Crystals that contain selenium: band gaps from calculation

This table reports the band gaps of 12 crystals that contain selenium, calculated with LDA using Quantum ESPRESSO 7.5. Prior to computing the properties, each structure was relaxed with HSE06+D3. No calculation is involved in the mean atomic mass, which follows from the composition given by the formula.

| crystal | structure | mean atomic mass (u) | band gap (eV) |
|---|---|---|---|
| Bi2Te2Se | R-3m | 150 | 0.153 |
| HfSe2 | CdI2 type | 112 | 0.356 |
| Sb2TeSe2 | R3m | 106 | 0.441 |
| InSe | R3m | 97 | 0.217 |
| ZrSe2 | CdI2 type | 83 | 0.252 |
| P2Te2Se | R-3m | 79 | 0.203 |
| Zr2Se3S | P-3m1 | 75 | 0.309 |
| ZrSeS | P2/m | 67 | 0.328 |
| Ga2SeS | Cm | 63 | 1.060 |
| Zr2SeS3 | P-3m1 | 60 | 0.565 |
| Se2C | Pnma | 57 | 2.317 |
| H4SeCN2 | P2_12_12 | 15 | 2.666 |

Across the table, the band gap ranges from 0.153 eV for Bi2Te2Se to 2.666 eV for H4SeCN2. There is a general tendency for the band gap to be smaller where the mean atomic mass is higher. One deviation concerns HfSe2 and P2Te2Se, where the mean atomic mass is higher for HfSe2 (112 u, compared with 79 u for P2Te2Se) but the band gap of HfSe2 (0.356 eV) is larger than that of P2Te2Se (0.203 eV).

Band gaps calculated with LDA are usually smaller than measured ones.